Using PBEsol in the unnamed code, we calculated the density of states near the Fermi level, elastic constant C33 and elastic constant C11 of 12 crystals of space group I4/mmm, and the results are listed below.

```
crystal   DOS within 0.2 eV of the Fermi level (states/eV per atom)  C33 (GPa)  C11 (GPa)
Ba2Sb                                                           0.7      69.01       42.7
Cd5Te4Se                                                        0.4      97.03       87.0
Pb4Bi2O                                                         0.2     100.52       91.8
Zr4Bi4C                                                         1.0     117.59       71.9
InCuAg2                                                         0.3     130.72      119.1
SrVP2                                                           0.6     153.72      117.6
AlCu2                                                           0.2     216.58      160.0
NbAl5Ir2                                                        0.1     252.42      305.6
V8Cr                                                            1.6     321.70      317.8
V7Co                                                            0.9     340.31      296.4
TaNb2W5                                                         0.4     448.91      449.5
Zr4CN3                                                          0.3     554.33      568.6
```

At the top end of the elastic constant C33 range sits Zr4CN3 with 554.33 GPa, and at the bottom end sits Ba2Sb with 69.01 GPa. A higher elastic constant C11 mostly comes with a higher elastic constant C33 in this table, though not in every case. Exceptions exist. Take Cd5Te4Se: its elastic constant C11, 87.0 GPa, is higher than that of Zr4Bi4C, 71.9 GPa. Yet its elastic constant C33, 97.03 GPa, is lower than that of Zr4Bi4C, 117.59 GPa.